## Computed ionisation energy, band gap and electron affinity of some films with (11-20) faces

Here we compare 11 films with (11-20) faces by their ionisation energy, band gap and electron affinity. The values are not measured but calculated, with LAK in VASP. The geometries were not relaxed with the method used here but beforehand with PBEsol.

| crystal | crystal structure | film | ionisation energy (eV) | band gap (eV) | electron affinity (eV) |
|---|---|---|---|---|---|
| MgCd4Te2Se3(11-20) | R3m | 8.8 Å | 5.8 | 2.10 | 3.7 |
| Al3In2As2P3(11-20) | R3m | 8.1 Å | 5.8 | 1.84 | 3.9 |
| GaInP2(11-20) | R3m | 8.0 Å | 5.7 | 1.82 | 3.9 |
| InN(11-20) | wurtzite | 8.8 Å | 5.6 | 0.72 | 4.8 |
| InAlN2(11-20) | R3m | 6.6 Å | 5.5 | 1.41 | 4.1 |
| Ge2SnS3(11-20) | P3m1 | 3.8 Å | 5.1 | 1.46 | 3.6 |
| YHSe(11-20) | P-6m2 | 9.5 Å | 5.1 | 2.13 | 3.0 |
| Al4C3(11-20) | R-3m | 8.3 Å | 4.9 | 1.27 | 3.6 |
| Pb2SeS(11-20) | R-3m | 8.5 Å | 4.8 | 1.61 | 3.2 |
| Mg3P2(11-20) | P-3m1 | 8.3 Å | 4.6 | 1.60 | 3.0 |
| Sc5Al3In2N10(11-20) | – | 8 Å, In at the surface | 3.8 | 0.51 | 3.3 |

As a rule, though not always, the crystals whose ionisation energy is higher are also those whose electron affinity is larger. An exception is MgCd4Te2Se3(11-20): its ionisation energy is higher than that of InAlN2(11-20) (5.8 eV against 5.5 eV), yet its electron affinity is smaller (3.7 eV against 4.1 eV). A similar departure is seen with Al3In2As2P3(11-20) and InN(11-20). The ionisation energy of Al3In2As2P3(11-20) is higher than that of InN(11-20), 5.8 eV against 5.6 eV, but its electron affinity, 3.9 eV, is smaller than that of InN(11-20), which is 4.8 eV. Averaged over the 5 crystals that contain indium, the electron affinity is 4.0 eV. Over the remaining crystals it is 3.4 eV.